Computed values for films that contain cobalt: density of states near the Fermi level and maximum atomic spin moment

This table lists the density of states near the Fermi level and maximum atomic spin moment of 9 films that contain cobalt. All values were calculated with PBE in VASP 6.6.1.

```
crystal           crystal structure                     film  DOS within 0.2 eV of the Fermi level (states/eV per atom)  max. spin moment of an atom (μB)
Co2PdRuSi4(100)                   –   9 Å, Pd at the surface                                                        0.6                              0.49
Ti2Co(0001)                       –  14 Å, Co at the surface                                                        1.2                              1.08
Al2CoCuRu2(100)                Cmmm                    4.1 Å                                                        1.1                              1.49
CoNiCuSn(010)                P2_1/m                    8.6 Å                                                        1.0                              1.54
AlCo3Ni2Ir2(100)                  –  10 Å, Al at the surface                                                        1.3                              1.74
Co3Ag2Ru(11-20)                   –   8 Å, Ru at the surface                                                        1.3                              1.95
CoNi3Pd2(010)                  Amm2                    5.6 Å                                                        1.5                              2.04
FeCo(100)                      Cmmm                    7.1 Å                                                        1.0                              2.96
MnCoGe(11-20)              P6_3/mmc                    8.2 Å                                                        0.8                              3.02
```

For CoNi3Pd2(010) the density of states near the Fermi level is 1.5 states/eV per atom. No crystal in the table goes above that. For Co2PdRuSi4(100) it is 0.6 states/eV per atom, and none goes below. Now compare density of states near the Fermi level and maximum atomic spin moment. In this table there is no clear relation between them.